The table holds calculated maximum zone-centre phonon frequency without LO shift and mean nearest-neighbour distance. It covers 12 crystals that contain gallium. The calculations used r2SCAN+D3(BJ) in the unnamed plane-wave code. The mean atomic mass is not a calculated result. It follows from the formula.

| crystal | mean atomic mass (u) | max. phonon at Γ, no LO shift (cm⁻¹) | mean nearest-neighbour distance (Å) |
|---|---|---|---|
| GaSb (wurtzite) | 95.74 | 228.0 | 2.638 |
| GaIn3Se3S (P3m1) | 85.39 | 279.3 | 2.568 |
| GaSe (C2/m) | 74.35 | 313.4 | 2.436 |
| MgGa2Se4 (R-3m) | 68.52 | 330.6 | 2.405 |
| Ga3AsP2 (P3m1) | 57.67 | 380.4 | 2.363 |
| Al3Ga2InP6 (P31m) | 43.42 | 433.3 | 2.369 |
| AlGa4InP6 (R3) | 50.54 | 448.8 | 2.366 |
| GaPSe2S2 (C2) | 53.79 | 536.0 | 2.147 |
| Ba6GaN5 (P6_3/mcm) | 80.31 | 603.7 | 2.458 |
| Sc3ZnGaCdO8 (R3m) | 36.46 | 684.5 | 2.032 |
| LaGaO3 (R-3c) | 51.33 | 730.7 | 2.060 |
| GaBAsN (P-6m2) | 42.37 | 936.0 | 1.888 |

Of all entries, GaBAsN has the highest maximum zone-centre phonon frequency without LO shift: 936.0 cm⁻¹. At the other end is GaSb, with 228.0 cm⁻¹. There is a negative tendency. Where the mean nearest-neighbour distance is larger, the maximum zone-centre phonon frequency without LO shift is mostly lower. Not every pair fits. For Ba6GaN5 the mean nearest-neighbour distance is 2.458 Å and the maximum zone-centre phonon frequency without LO shift is 603.7 cm⁻¹. For Ga3AsP2 they are 2.363 Å and 380.4 cm⁻¹. The maximum zone-centre phonon frequency without LO shift of Ba6GaN5 is higher, although its mean nearest-neighbour distance is larger. Same mean nearest-neighbour distance, nearly: 2.436 Å for GaSe, 2.458 Å for Ba6GaN5. The maximum zone-centre phonon frequency without LO shift, however, is 313.4 cm⁻¹ and 603.7 cm⁻¹. Of the crystals listed, 4 contain selenium. Mean maximum zone-centre phonon frequency without LO shift: 364.8 cm⁻¹. Mean for the remainder: 555.7 cm⁻¹.